The following table contains gap between filled and empty levels and substitution energy for 9 sodium-doped crystals that contain oxygen. The values were calculated with Quantum ESPRESSO 7.5 at the PBE level.

| crystal | crystal structure | defect | gap between filled and empty levels (eV) | substitution energy (eV) |
|---|---|---|---|---|
| Mg2Al3GaO8 | C2/m | Na-doped, cell of 28 atoms | 0.0 | 4.93 |
| MgAlGaO4 | Imma | Na-doped, cell of 28 atoms | 0.0 | 4.58 |
| Mg4SiGeO8 | Ima2 | Na-doped, cell of 28 atoms | 0.0 | 4.40 |
| Mg2ZnCdO4 | P4/mmm | Na-doped, cell of 32 atoms | 0.0 | 2.26 |
| LiCuO | I4/mmm | Na-doped, cell of 36 atoms | 1.5 | 1.03 |
| Li2HfWO6 | R3 | Na-doped, cell of 40 atoms | 3.0 | 0.79 |
| Li16Nb2N8O | R-3 | Na-doped, cell of 27 atoms | 3.3 | 1.52 |
| Li2TaNbO6 | R3 | Na-doped, cell of 40 atoms | 3.4 | 0.74 |
| LiNbO3 | R3c | Na-doped, cell of 40 atoms | 3.5 | 0.73 |

- A mean gap between filled and empty levels of 0.0 eV is found for the 4 crystals that contain magnesium, compared with 2.9 eV for the remainder.
- The gap between filled and empty levels is mostly smaller where the substitution energy is higher.
- Against this trend, the gap between filled and empty levels of Na-doped Li16Nb2N8O (3.3 eV) is larger than that of Na-doped LiCuO (1.5 eV), even though the substitution energy of Na-doped Li16Nb2N8O (1.52 eV) is higher than that of Na-doped LiCuO (1.03 eV).